### Density of states at the Fermi level and density across crystals that contain nickel

Computed with PBE (unnamed code): density of states at the Fermi level and density for 8 crystals that contain nickel.

| crystal | structure | DOS at the Fermi level (states/eV per atom) | density (g/cm³) |
|---|---|---|---|
| Co3Ni2Pd5 | Cmmm | 1.402 | 10.3 |
| Al4Ni3 | C2/m | 0.525 | 4.7 |
| NiSi2 | I4/mmm | 0.565 | 4.9 |
| NiSi2 | fluorite | 0.304 | 4.7 |
| VNiCu | Imm2 | 0.711 | 8.1 |
| Co3Ni2Ru5 | Cmmm | 1.227 | 10.8 |
| Fe2Co2Ni | I4mm | 0.842 | 8.5 |
| Ni2PdPtSi4 | Pm | 0.377 | 8.0 |

The density averages 9.9 g/cm³ over the 3 crystals that contain cobalt and 6.1 g/cm³ over the rest. The density and the density of states at the Fermi level tend to move together: higher density, higher density of states at the Fermi level. An exception: Co3Ni2Ru5 has a higher density than Co3Ni2Pd5 (10.8 g/cm³, 10.3 g/cm³), and still its density of states at the Fermi level is lower (1.227 states/eV per atom, 1.402 states/eV per atom). PBE tends to overestimate volumes slightly, so the densities here are likely slightly low.